The 9 films with (010) faces in the table were treated with SevenNet-0 in SevenNet, and their surface energy and mean nearest-neighbour distance are given as calculated.

| crystal | crystal structure | film | surface energy (J/m²) | mean nearest-neighbour distance (Å) |
|---|---|---|---|---|
| FeCoB2(010) | Amm2 | 4.3 Å | 2.61 | 1.94 |
| UReB4(010) | Cmmm | 9.3 Å | 1.98 | 1.98 |
| Ta2VC3(010) | C2/c | 13.9 Å | 2.66 | 2.12 |
| CoNiSiGe(010) | Pmn2_1 | 5.3 Å | 1.56 | 2.34 |
| Al2Ga2InAs2P3(010) | Cm | 4.0 Å | 0.51 | 2.37 |
| FeTe2(010) | Pnnm | 18.8 Å | 0.57 | 2.52 |
| ZrNi(010) | Cmcm | 9.9 Å | 1.52 | 2.64 |
| Te(010) | Pm-3m | 11.4 Å | 0.07 | 3.07 |
| Ba6SiGeI4(010) | Fdd2 | 7.1 Å | 0.16 | 3.37 |

No crystal in the table exceeds Ta2VC3(010) in surface energy, at 2.66 J/m², and none falls below Te(010), at 0.07 J/m². Ordered by surface energy, the crystals fall roughly into the reverse order of mean nearest-neighbour distance. Compared with Al2Ga2InAs2P3(010), ZrNi(010) has a higher surface energy (1.52 J/m² against 0.51 J/m²) but a larger mean nearest-neighbour distance (2.64 Å against 2.37 Å), contrary to the trend.